Here are 8 crystals of space group P4/nmm, each with its density and bulk modulus. The numbers come from calculations with MACE-MPA-0+D3(BJ), run in MACE.

```
crystal,density (g/cm³),bulk modulus (GPa)
ZrSiSe,6.2,129.76
ZrSiTe,6.7,106.45
YBiS2O,6.0,76.05
LaIO,6.2,37.12
LiHO,1.5,31.31
YIO,5.4,30.54
ZnSe,5.3,27.15
NaLiTe,3.7,26.10
```

Of all the crystals here, ZrSiSe has the highest bulk modulus, at 129.76 GPa. NaLiTe has the lowest, at 26.10 GPa. There is a clear tendency here. The density is usually higher when the bulk modulus is higher. LiHO and ZnSe break the pattern. The bulk modulus of LiHO, 31.31 GPa, is higher than the 27.15 GPa of ZnSe. Even so, its density is lower: 1.5 g/cm³ against 5.3 g/cm³.